# Mean nearest-neighbour distance and density of states near the Fermi level for films that contain oxygen

Below are the mean nearest-neighbour distance and density of states near the Fermi level of 11 films that contain oxygen, as calculated using r2SCAN in the unnamed plane-wave code.

```
crystal	crystal structure	film	mean nearest-neighbour distance (Å)	DOS within 0.2 eV of the Fermi level (states/eV per atom)
RuO3(11-20)	P6_322	4.7 Å	1.7475	0.659
Co3Pd2PtO6(100)	–	13 Å, O at the surface	1.8636	0.382
TiIrO4(100)	Cmmm	9.6 Å	1.9190	0.529
InCu3O2(0001)	R-3m	16.2 Å	1.9255	0.033
WO2(100)	rutile	7.5 Å	1.9341	0.382
TiNbO4(010)	Cmmm	3.4 Å	1.9423	0.357
NbWO4(010)	Cmmm	3.5 Å	1.9556	0.462
Pb5S2O8(010)	–	15 Å, S at the surface	2.1765	0.110
Ba2IrO4(001)	I4/mmm	13.1 Å	2.2231	0.499
Y2BiO2(101)	I4/mmm	7.4 Å	2.3822	0.222
Mg2Sc6O(111)	Fm-3m	10.4 Å	2.4324	0.987
```

At the top of the range for mean nearest-neighbour distance is Mg2Sc6O(111), with 2.4324 Å. At the bottom is RuO3(11-20), with 1.7475 Å. Comparing density of states near the Fermi level with mean nearest-neighbour distance across the table shows no obvious pattern.